**Oxygen vacancies compared by maximum shift of a host atom and defect formation energy**

We ran PBE calculations in Quantum ESPRESSO for 7 oxygen vacancies, and the table gives their maximum shift of a host atom and defect formation energy.

| crystal | crystal structure | defect | max. shift of a host atom (Å) | defect formation energy (eV) |
|---|---|---|---|---|
| Ga3PO7 | R3m | O vacancy (2-fold site), cell of 32 atoms | 0.491 | 3.971 |
| SiGeO4 | Cmmm | O vacancy (next to 1 Ge and 2 Si), cell of 23 atoms | 0.720 | 4.313 |
| Ba2NbAlO6 | P4/mmm | O vacancy (next to 1 Al and 1 Nb), cell of 29 atoms | 0.150 | 5.195 |
| TiSi3O8 | C2/m | O vacancy (site 3 of 3), cell of 35 atoms | 0.181 | 5.859 |
| ZrHf3O8 | Pmm2 | O vacancy (site 2 of 6), cell of 23 atoms | 0.111 | 6.052 |
| LaYO3 | P3m1 | O vacancy (12-fold site), cell of 29 atoms | 0.090 | 6.143 |
| Mg2ZnO3 | P-3m1 | O vacancy (next to 6 Mg), +1.2% biaxial strain in the (0001) plane, cell of 23 atoms | 0.012 | 6.577 |

The maximum shift of a host atom and the defect formation energy tend to move in opposite directions: a larger maximum shift of a host atom usually comes with a lower defect formation energy. The O vacancy in SiGeO4 and the O vacancy in Ga3PO7 go against this. The maximum shift of a host atom is 0.720 Å for the O vacancy in SiGeO4 and 0.491 Å for the O vacancy in Ga3PO7, while the defect formation energy is 4.313 eV for the O vacancy in SiGeO4 and 3.971 eV for the O vacancy in Ga3PO7, so the O vacancy in SiGeO4 has the higher defect formation energy despite its larger maximum shift of a host atom. All defects here are neutral. Their energies are given for atoms exchanged with the pure elements.